**Calculated formation energy, Fermi velocity and density of states near the Fermi level of crystals with the Heusler structure**

Using PBE as implemented in CP2K, we obtain the formation energy, Fermi velocity and density of states near the Fermi level of 9 crystals with the Heusler structure, shown in the table.

```
crystal  formation energy (eV/atom)  mean Fermi velocity (×10⁵ m/s)  DOS within 0.2 eV of the Fermi level (states/eV per atom)
TiAlNi2                      -0.615                            3.02                                                       0.88
AlGaNi2                      -0.495                            6.95                                                       0.45
Li2MgSn                      -0.302                            8.35                                                       0.26
ScZn2Ru                      -0.238                            3.32                                                       1.08
LiNi2Sn                      -0.165                            5.15                                                       0.64
TaNbMo2                      -0.163                            7.78                                                       0.61
Zr2HfAl                      -0.125                            2.54                                                       1.39
Zr2HfZn                       0.009                            2.96                                                       1.22
RuWGe2                        0.255                            3.34                                                       1.18
```

- The density of states near the Fermi level mostly increases along with the formation energy: a higher formation energy usually comes with a higher density of states near the Fermi level.
- Li2MgSn departs from this trend: its formation energy is higher than that of TiAlNi2 (-0.302 eV/atom against -0.615 eV/atom), yet its density of states near the Fermi level is lower (0.26 states/eV per atom against 0.88 states/eV per atom).
- Crystals that contain nickel, 3 in number, reach a mean formation energy of -0.425 eV/atom, while the others reach -0.094 eV/atom.